# Mean nearest-neighbour distance and density of crystals of two elements

Below are 16 crystals of two elements. The mean nearest-neighbour distance and density shown for them are r2SCAN results from VASP 6.6.1. One column is different. The mean atomic mass comes from the formula, not from the calculations.

```
crystal	mean nearest-neighbour distance (Å)	density (g/cm³)	mean atomic mass (u)
Cs3As (P6_3/mmc)	3.652	4.2	118
CdAg3 (Cu3Au type)	2.941	10.1	109
NbSb2 (C2/m)	2.864	8.1	112
AuPt (WC type)	2.796	19.8	196
AuW3 (Fm-3m)	2.770	19.0	187
IrTe2 (Pa-3)	2.683	10.8	149
AlRe2 (I4/mmm)	2.629	15.6	133
SiSn (P6_3mc)	2.600	4.5	73
Al2Mo (P6/mmm)	2.587	5.5	50
Ta7Cu6 (R-3m)	2.577	14.1	127
SrF2 (fluorite)	2.510	4.3	42
Ge7Pb (Amm2)	2.494	5.9	89
NiSe (P4_2/mmc)	2.313	6.2	69
NbO2 (I4_1/a)	1.952	5.9	42
La2C3 (I-43d)	1.875	6.1	63
CsN3 (P4/mmm)	1.708	3.2	44
```

Now compare the mean atomic mass with the mean nearest-neighbour distance. Crystals whose mean atomic mass is higher mostly have a larger mean nearest-neighbour distance too. This is a tendency, not a strict rule. AuW3 and Cs3As break the pattern. The mean atomic mass of AuW3 is higher: 187 u against 118 u. But its mean nearest-neighbour distance is smaller: 2.770 Å against 3.652 Å. In the table, Cs3As has the largest mean nearest-neighbour distance. That value is 3.652 Å. At the other end sits CsN3, with 1.708 Å.